### Worked example with films that contain ruthenium and their work function and surface energy

Each row of the table below is one of 10 films that contain ruthenium. The columns give the work function and surface energy, which we calculated with PBEsol in CP2K.

| crystal | crystal structure | film | work function (eV) | surface energy (J/m²) |
|---|---|---|---|---|
| Al3CoRhRu(010) | Amm2 | 6.2 Å | 4.99 | 2.50 |
| Al4CoRh2Ru(110) | P4mm | 10.4 Å | 5.04 | 2.34 |
| TaNb3Ru4(010) | Cmmm | 5.9 Å | 4.57 | 3.29 |
| NiRuSi4(101) | P4/mmm | 9.5 Å | 5.17 | 1.42 |
| VRuO4(010) | Cmmm | 13.1 Å | 6.39 | 0.79 |
| CoRuSiGe(100) | P2_1 | 9.2 Å | 4.34 | 2.19 |
| TaVRu2(110) | P4/mmm | 6.2 Å | 4.87 | 2.94 |
| Mg3RuC4(100) | Immm | 8.5 Å | 3.82 | 1.30 |
| ZnRu2Si(110) | P4/mmm | 6.2 Å | 4.95 | 2.17 |
| ZrRuAs(10-10) | P-62m | 22.7 Å | 3.78 | 2.28 |

Sorting the crystals by work function did not put the surface energy in any clear order. The largest work function in the table belonged to VRuO4(010), with 6.39 eV, and the smallest to ZrRuAs(10-10), with 3.78 eV.